### Table of transverse speed of sound, longitudinal speed of sound, Young's modulus and elastic constant C13: crystals that contain tungsten

Below are the transverse speed of sound, longitudinal speed of sound, Young's modulus and elastic constant C13 of 11 crystals that contain tungsten, as calculated using MACE-MPA-0 in MACE.

```
crystal            transverse speed of sound (km/s)  longitudinal speed of sound (km/s)  Young's modulus (GPa)  C13 (GPa)
WN (WC type)                                  3.585                                6.86                    563     266.13
HfTa2WC4 (R3m)                                3.726                                6.62                    503     251.62
Ta2RuW (P4/mmm)                               2.677                                5.21                    307     191.15
VWAs2 (P-3m1)                                 3.410                                5.89                    299     161.30
TaCo6W (P-6m2)                                2.965                                5.59                    287     151.58
Co3Ni3PtW (P-4m2)                             2.970                                5.38                    286     163.62
TaNbW2 (P4/mmm)                               2.421                                5.10                    247     192.68
WO3 (P6/mmm)                                  3.990                                6.92                    244      26.59
HfWN2 (P-6m2)                                 2.512                                4.60                    243     120.98
TiAl10W (P312)                                3.869                                6.97                    172      79.13
TaAlWC (R3m)                                  2.185                                4.63                    152     115.79
```

- The data suggest that the Young's modulus is generally higher for crystals with a higher elastic constant C13.
- Compare TaNbW2 with VWAs2: elastic constant C13 192.68 GPa against 161.30 GPa, Young's modulus 247 GPa against 299 GPa. Here the higher elastic constant C13 comes with a lower Young's modulus, contrary to the tendency.
- The comparison of TaAlWC with WO3 also runs counter to the pattern. The elastic constant C13 is higher for TaAlWC (115.79 GPa against 26.59 GPa), whereas the Young's modulus of TaAlWC is lower (152 GPa against 244 GPa).